We calculated the density of states near the Fermi level and formation energy for 8 crystals that contain tin, using PBEsol in VASP, and collected the results in the table that follows. Unlike the other columns, the mean atomic mass follows from the formula alone.

| crystal | DOS within 0.2 eV of the Fermi level (states/eV per atom) | mean atomic mass (u) | formation energy (eV/atom) |
|---|---|---|---|
| MoSn (P2_13) | 0.948 | 107.3 | 0.1748 |
| InSn (C222) | 0.496 | 116.8 | 0.0178 |
| Ti2SnC (P6_3/mmc) | 0.454 | 56.6 | -0.8233 |
| CoAg2SnS4 (I-42m) | 0.443 | 65.2 | -0.2126 |
| CaSn2PbSe6 (P4/mmm) | 0.427 | 95.9 | -0.2807 |
| CuAuSn2 (P-6m2) | 0.337 | 124.5 | -0.1602 |
| Cd3SnSe4 (P4/mmm) | 0.166 | 96.5 | -0.4635 |
| ZnSn4O5 (R-3m) | 0.081 | 62.0 | -0.9470 |

MoSn comes out with the highest formation energy in the table, 0.1748 eV/atom, while ZnSn4O5 has the lowest, -0.9470 eV/atom. Looking across the table, a higher mean atomic mass tends to come with a higher formation energy. An exception is CuAuSn2: its mean atomic mass is higher than that of MoSn (124.5 u against 107.3 u), yet its formation energy is lower (-0.1602 eV/atom against 0.1748 eV/atom).